PBEsol calculations in VASP 6.6.1 supplied the degree of spin polarisation near the Fermi level, maximum atomic spin moment and mean nearest-neighbour distance of the 9 crystals that contain copper in the following table.

```
crystal     structure  degree of spin polarisation (%)  max. spin moment of an atom (μB)  mean nearest-neighbour distance (Å)
Co4Ni3Cu        P-4m2                               71                              1.61                                 2.43
CoCu2Sn       Heusler                               41                              0.80                                 2.58
AlCo2Cu2         Imm2                               40                              1.49                                 2.46
NiCu3            Cmme                               27                              0.24                                 2.42
CoNi2Cu2         R-3m                               64                              1.65                                 2.45
CrInCoCu         P4mm                                7                              2.93                                 2.52
Co2NiCu4Ir     P4/mmm                               57                              1.61                                 2.44
MnCu2SnSe4      I-42m                                9                              4.01                                 2.43
FeCo2Ni4Cu       Pmm2                               65                              2.63                                 2.44
```

As far as this table goes, the mean nearest-neighbour distance does not follow the degree of spin polarisation near the Fermi level in any clear way.